Density of states near the Fermi level, surface energy and mean nearest-neighbour distance across films with (001) faces that contain nitrogen

Ran 9 films with (001) faces that contain nitrogen in Quantum ESPRESSO 7.5 with PBEsol. The table lists the resulting density of states near the Fermi level, surface energy and mean nearest-neighbour distance.

| crystal | crystal structure | film | DOS within 0.2 eV of the Fermi level (states/eV per atom) | surface energy (J/m²) | mean nearest-neighbour distance (Å) |
|---|---|---|---|---|---|
| InN(001) | rock salt | 7.0 Å | 0.128 | 0.93 | 2.30 |
| Zr3CN2(001) | I4/mmm | 6.9 Å | 0.249 | 1.43 | 2.24 |
| ZrN(001) | rock salt | 20.5 Å | 0.345 | 1.61 | 2.24 |
| HfN(001) | rock salt | 4.5 Å | 0.472 | 1.74 | 2.21 |
| ZrHfN2(001) | I4_1/amd | 6.8 Å | 0.365 | 1.65 | 2.20 |
| HfNb2CN2(001) | Immm | 14.1 Å | 0.377 | 2.30 | 2.16 |
| Zr2N(001) | rutile | 6.6 Å | 0.931 | 2.44 | 2.13 |
| Ti3Nb2N5(001) | Immm | 22.8 Å | 0.457 | 2.80 | 2.09 |
| Ti2N(001) | rutile | 6.0 Å | 1.062 | 2.99 | 1.97 |

Trend: larger mean nearest-neighbour distance, lower surface energy. It holds for most rows, not all. HfN(001) and ZrHfN2(001) go against this. Mean nearest-neighbour distance: 2.21 Å for HfN(001), 2.20 Å for ZrHfN2(001). Surface energy: 1.74 J/m² for HfN(001), 1.65 J/m² for ZrHfN2(001). So HfN(001) has the larger mean nearest-neighbour distance but the higher surface energy. Largest value of surface energy is for Ti2N(001) (2.99 J/m²). Smallest is for InN(001) (0.93 J/m²).